Using VASP at the PBE level, we have calculated the maximum shift of a host atom, outward shift of the neighbours and defect formation energy of 8 point defects in crystals that contain oxygen. The results are collected in the table below.

| crystal | crystal structure | defect | max. shift of a host atom (Å) | mean outward shift of neighbours (Å) | defect formation energy (eV) |
|---|---|---|---|---|---|
| ScInO3 | R32 | O vacancy (site 1 of 2), cell of 39 atoms | 0.314 | -0.1 | 3.9 |
| Mg2SiGeO6 | Cm | O vacancy (next to 2 Ge, 1 Mg and 1 Si), cell of 29 atoms | 1.117 | -0.1 | 3.9 |
| Zn2SiSnO6 | R3 | Sn vacancy, cell of 39 atoms | 2.713 | 0.0 | 8.4 |
| ScAlGa2O6 | R3 | Ga-on-Al antisite, cell of 40 atoms | 0.075 | 0.1 | 3.0 |
| Sr2HfTiO6 | I4/m | Hf vacancy, cell of 39 atoms | 0.206 | 0.1 | 15.7 |
| Sc2AlInO6 | R3 | Sc vacancy (site 2 of 2), cell of 39 atoms | 0.320 | 0.2 | 12.4 |
| MgH2SeO5 | C2/c | Mg-on-Se antisite, cell of 36 atoms | 0.330 | 0.3 | 4.1 |
| WMoO6 | P4mm | O vacancy (next to 1 W), cell of 31 atoms | 0.471 | 0.5 | 3.2 |

For the crystals listed, knowledge of the maximum shift of a host atom gives little indication of the outward shift of the neighbours. Comparing the O vacancy in ScInO3 with the Sc vacancy in Sc2AlInO6, the maximum shift of a host atom is almost unchanged (0.314 Å and 0.320 Å), yet the outward shift of the neighbours separates them clearly, with -0.1 Å and 0.2 Å. Defect energies are given for neutral defects, taking the pure elements as the reservoirs for exchanged atoms.